Calculated maximum shift of a host atom and density of states near the Fermi level of point defects in crystals that contain tungsten

Here are 15 point defects in crystals that contain tungsten with their maximum shift of a host atom and density of states near the Fermi level, all calculated with PBE in VASP.

| crystal | crystal structure | defect | max. shift of a host atom (Å) | DOS within 0.4 eV of the Fermi level (states/eV per atom) |
|---|---|---|---|---|
| CuW | P4/mmm | H interstitial, cell of 33 atoms | 0.088 | 0.655 |
| Al5W | P6_322 | W vacancy, cell of 35 atoms | 0.052 | 0.271 |
| WMoAsP3 | Cm | As vacancy, cell of 35 atoms | 0.197 | 0.446 |
| TaWMo2P4 | Cm | P interstitial, cell of 25 atoms | 0.335 | 0.466 |
| TaNb2WC2 | P3m1 | C vacancy (next to 3 Nb and 3 Ta), cell of 23 atoms | 0.037 | 0.531 |
| HfW2 | cubic Laves | Hf vacancy, cell of 23 atoms | 0.004 | 0.717 |
| ZrWBC | R3m | W interstitial, cell of 29 atoms | 1.788 | 0.337 |
| W3MoN4 | P3m1 | B interstitial, cell of 33 atoms | 1.067 | 0.580 |
| Ta2W | P4/mmm | Ta vacancy (next to 8 W), cell of 23 atoms | 0.037 | 1.045 |
| TaW2N3 | P-6m2 | N vacancy (next to 6 W), cell of 23 atoms | 0.056 | 0.295 |
| NbWMoSi6 | Imm2 | Si vacancy (next to 2 Mo, 2 Nb, 5 Si and 1 W), cell of 26 atoms | 0.106 | 0.396 |
| TiW | Cmmm | Ti vacancy, cell of 31 atoms | 0.208 | 1.203 |
| WP | WC type | C interstitial, cell of 37 atoms | 0.166 | 0.403 |
| ReWO6 | P4/mmm | O vacancy (next to 1 Re and 1 W), cell of 31 atoms | 0.197 | 0.255 |
| WSi2 | I4/mmm | O interstitial, −2.4% biaxial strain in the (001) plane, cell of 28 atoms | 0.238 | 0.206 |

The O interstitial in WSi2 has the lowest density of states near the Fermi level, 0.206 states/eV per atom, and the Ti vacancy in TiW the highest, 1.203 states/eV per atom. I see no clear relation between the maximum shift of a host atom and the density of states near the Fermi level in this table.